### Calculated values of volume per atom and density for crystals that contain tantalum

The table below lists 14 crystals that contain tantalum together with their volume per atom and density, all of which were calculated with PBE in GPAW 26.7.0.

```json
[
  {"crystal": "TaW5", "structure": "Cmmm", "volume per atom (Å³)": 16.41, "density (g/cm³)": 18.6},
  {"crystal": "HfTa2SiC2", "structure": "P3m1", "volume per atom (Å³)": 13.70, "density (g/cm³)": 12.0},
  {"crystal": "Ta3NbBi4", "structure": "C2", "volume per atom (Å³)": 23.19, "density (g/cm³)": 13.2},
  {"crystal": "TaNbN2", "structure": "C2/m", "volume per atom (Å³)": 10.84, "density (g/cm³)": 11.6},
  {"crystal": "TaMo3", "structure": "P4/mmm", "volume per atom (Å³)": 16.31, "density (g/cm³)": 11.9},
  {"crystal": "TiTaNbC3", "structure": "P3m1", "volume per atom (Å³)": 10.90, "density (g/cm³)": 9.1},
  {"crystal": "TaCu2AgTe2S2", "structure": "P2", "volume per atom (Å³)": 26.24, "density (g/cm³)": 5.8},
  {"crystal": "Ta9Co2S6", "structure": "P-62m", "volume per atom (Å³)": 18.05, "density (g/cm³)": 10.5},
  {"crystal": "Ta3S2", "structure": "Aem2", "volume per atom (Å³)": 18.48, "density (g/cm³)": 10.9},
  {"crystal": "Ta4VWC6", "structure": "P3m1", "volume per atom (Å³)": 10.77, "density (g/cm³)": 13.2},
  {"crystal": "HfTaC", "structure": "P3m1", "volume per atom (Å³)": 15.10, "density (g/cm³)": 13.6},
  {"crystal": "Hf5TaC4", "structure": "P3m1", "volume per atom (Å³)": 15.07, "density (g/cm³)": 12.4},
  {"crystal": "Ta6GaSn", "structure": "P-6m2", "volume per atom (Å³)": 18.41, "density (g/cm³)": 14.4},
  {"crystal": "Sc2Ta2GaAs", "structure": "F222", "volume per atom (Å³)": 18.31, "density (g/cm³)": 9.0}
]
```

The volume per atom ranges from 10.77 Å³ for Ta4VWC6 up to 26.24 Å³ for TaCu2AgTe2S2, so these two crystals mark the smallest and the largest volume per atom in the table. The volume per atom does not appear to follow the density in any clear way for these crystals. To obtain the density, one divides the mean atomic mass by the volume per atom. If the mass is given in u and the volume in Å³, the result is converted to g/cm³ by multiplying by 1.6605. TiTaNbC3 and Sc2Ta2GaAs have nearly the same density, 9.1 g/cm³ and 9.0 g/cm³, yet their volume per atom differs clearly, at 10.90 Å³ and 18.31 Å³ respectively. The 3 crystals that contain sulfur have a mean volume per atom of 20.92 Å³, compared with 15.36 Å³ for the remaining ones.